Table of degree of spin polarisation near the Fermi level, maximum atomic spin moment, lattice parameter a and minimum optical phonon frequency for crystals of the Cu3Au type

Below are degree of spin polarisation near the Fermi level, maximum atomic spin moment, lattice parameter a and minimum optical phonon frequency for 10 crystals of the Cu3Au type. All numbers come from PBE calculations run in GPAW.

```json
[
  {"crystal": "GaFe3", "degree of spin polarisation (%)": 38.1, "max. spin moment of an atom (μB)": 2.372, "a (Å)": 3.6692, "min. optical phonon at Γ (cm⁻¹)": 185},
  {"crystal": "VAg3", "degree of spin polarisation (%)": 34.1, "max. spin moment of an atom (μB)": 2.530, "a (Å)": 4.1289, "min. optical phonon at Γ (cm⁻¹)": 104},
  {"crystal": "GaNi3", "degree of spin polarisation (%)": 48.4, "max. spin moment of an atom (μB)": 0.302, "a (Å)": 3.5870, "min. optical phonon at Γ (cm⁻¹)": 171},
  {"crystal": "VPd3", "degree of spin polarisation (%)": 87.5, "max. spin moment of an atom (μB)": 1.357, "a (Å)": 3.8975, "min. optical phonon at Γ (cm⁻¹)": 133},
  {"crystal": "AlFe3", "degree of spin polarisation (%)": 36.9, "max. spin moment of an atom (μB)": 2.335, "a (Å)": 3.6601, "min. optical phonon at Γ (cm⁻¹)": 227},
  {"crystal": "TiAg3", "degree of spin polarisation (%)": 56.4, "max. spin moment of an atom (μB)": 1.173, "a (Å)": 4.1618, "min. optical phonon at Γ (cm⁻¹)": 92},
  {"crystal": "FeCu3", "degree of spin polarisation (%)": 83.8, "max. spin moment of an atom (μB)": 2.613, "a (Å)": 3.6587, "min. optical phonon at Γ (cm⁻¹)": 152},
  {"crystal": "Fe3Si", "degree of spin polarisation (%)": 62.0, "max. spin moment of an atom (μB)": 2.113, "a (Å)": 3.5833, "min. optical phonon at Γ (cm⁻¹)": 210},
  {"crystal": "CrRh3", "degree of spin polarisation (%)": 35.6, "max. spin moment of an atom (μB)": 1.817, "a (Å)": 3.7975, "min. optical phonon at Γ (cm⁻¹)": 159},
  {"crystal": "MnCu3", "degree of spin polarisation (%)": 59.2, "max. spin moment of an atom (μB)": 3.612, "a (Å)": 3.7111, "min. optical phonon at Γ (cm⁻¹)": 150}
]
```

The minimum optical phonon frequency ranges from 92 cm⁻¹ for TiAg3 to 227 cm⁻¹ for AlFe3. A larger lattice parameter a tends to come with a lower minimum optical phonon frequency in this set. GaFe3 and FeCu3 go against this: GaFe3 has the larger lattice parameter a (3.6692 Å against 3.6587 Å), yet its minimum optical phonon frequency is higher, 185 cm⁻¹ against 152 cm⁻¹. The lattice parameter a hardly separates AlFe3 (3.6601 Å) from FeCu3 (3.6587 Å), yet the minimum optical phonon frequency does: 227 cm⁻¹ against 152 cm⁻¹.